Calculated ionisation energy, band gap and electron affinity for 12 films that contain oxygen (r2SCAN+D3(BJ), the unnamed code). Structures were relaxed beforehand with r2SCAN.

```
crystal          crystal structure    film  ionisation energy (eV)  band gap (eV)  electron affinity (eV)
NbAlO4(010)                   Pbcn   5.6 Å                    7.76          4.342                   3.413
ZrTiO4(110)                   C2/m   3.7 Å                    7.67          4.257                   3.412
La3LuO6(010)                    Cm   7.7 Å                    4.22          3.235                   0.986
KSbO3(10-11)                   R-3   9.1 Å                    4.91          3.176                   1.732
LuGaO3(11-20)                  R3c   8.1 Å                    6.65          3.097                   3.557
SrBiClO2(100)                 Cmcm   5.7 Å                    6.37          2.859                   3.514
Al2Ga2GeO8(001)               C2/m  22.9 Å                    6.99          2.191                   4.801
SrBiIO2(100)                  Cmcm  11.7 Å                    6.24          2.037                   4.201
Sr2HfSiO6(110)               Fm-3m   5.5 Å                    4.86          2.020                   2.836
CdSnO3(11-20)                  R-3   5.5 Å                    6.87          1.832                   5.036
Zn2CuAs2O8(001)                P-1  12.6 Å                    7.74          1.669                   6.067
Nb2Cu3O8(001)                  P-1  17.3 Å                    7.54          0.775                   6.760
```

The largest band gap in the table is that of NbAlO4(010) (4.342 eV), the smallest that of Nb2Cu3O8(001) (0.775 eV). Most crystals with a larger electron affinity have a smaller band gap, but the trend is not strict. The trend fails for LuGaO3(11-20) and Sr2HfSiO6(110). Although the electron affinity of LuGaO3(11-20) is larger (3.557 eV, against 2.836 eV), its band gap is larger, at 3.097 eV against 2.020 eV. The same happens with NbAlO4(010) against KSbO3(10-11). NbAlO4(010) shows the larger electron affinity, 3.413 eV to 1.732 eV, while its band gap of 4.342 eV is larger than the 3.176 eV of KSbO3(10-11).